Calculations with PBEsol in VASP gave the density, volume per atom and formation energy of the 10 crystals of four elements shown below. Mean atomic mass is determined by the formula and was not calculated.

```
crystal             density (g/cm³)  volume per atom (Å³)  mean atomic mass (u)  formation energy (eV/atom)
BaSrAsCl (P4/mmm)             4.368                31.870                    84                      -1.650
Ga2In3SbAs4 (Imm2)            5.539                27.143                    91                      -0.179
KTi2BiO6 (Amm2)               6.009                12.153                    44                      -2.552
Ba2Ag2CS (P-6m2)              6.392                23.140                    89                      -0.086
In2CdGeO6 (P-6m2)             6.476                13.093                    51                      -1.381
Ba2LiReO6 (Fm-3m)             7.043                13.292                    56                      -2.412
Hf2Ti6CN3 (C2/m)              7.420                13.020                    58                      -1.263
W3MoSi7Ge (Cm)                9.361                13.551                    76                      -0.427
ZrTaPb2O6 (Fm-3m)             9.459                13.739                    78                      -2.342
Cu2AuPdSn4 (P2/m)             9.517                19.744                   113                      -0.221
```

A higher formation energy generally goes with a higher mean atomic mass. An exception is Ba2Ag2CS. With a higher formation energy than Cu2AuPdSn4 (-0.086 eV/atom and -0.221 eV/atom), it has the lower mean atomic mass (89 u and 113 u).

Calculations of this kind do not show whether all of these crystals can be made. Some exist only on paper.